## Calculated band gaps for crystals of space group P1 that contain oxygen

This page collects calculated band gaps for 14 crystals of space group P1 that contain oxygen. The calculations used PBE in CP2K. Before these calculations, all structures had been relaxed with PBEsol. Mean atomic masses were not calculated. They were taken from the formulas.

| crystal | mean atomic mass (u) | band gap (eV) |
|---|---|---|
| Sc2TeSeO | 62 | 0.000 |
| Mg4SiGe2SnO12 | 29 | 0.526 |
| ZrNb2Si3O12 | 31 | 0.703 |
| Al2GaInS5O | 41 | 1.362 |
| K2Li8NbVO10 | 20 | 2.235 |
| Li3AgC2O6 | 21 | 2.635 |
| BaPb2As2O8 | 64 | 3.174 |
| YScTa2O8 | 52 | 3.352 |
| Zr7HfO16 | 45 | 3.569 |
| ZrHf3O8 | 63 | 3.975 |
| K2Li8TaNbO10 | 26 | 4.147 |
| HfSi4Ge3O16 | 32 | 4.482 |
| LuScSiGeO7 | 39 | 4.660 |
| ZrHf2Si3O12 | 40 | 4.832 |

- Sorting by mean atomic mass does not bring any clear order into the band gap.
- ZrHf2Si3O12 has the largest band gap here (4.832 eV). Sc2TeSeO has the smallest (0.000 eV).
- Among the entries, 4 contain hafnium. Their band gap averages 4.215 eV, while the other crystals average 2.279 eV.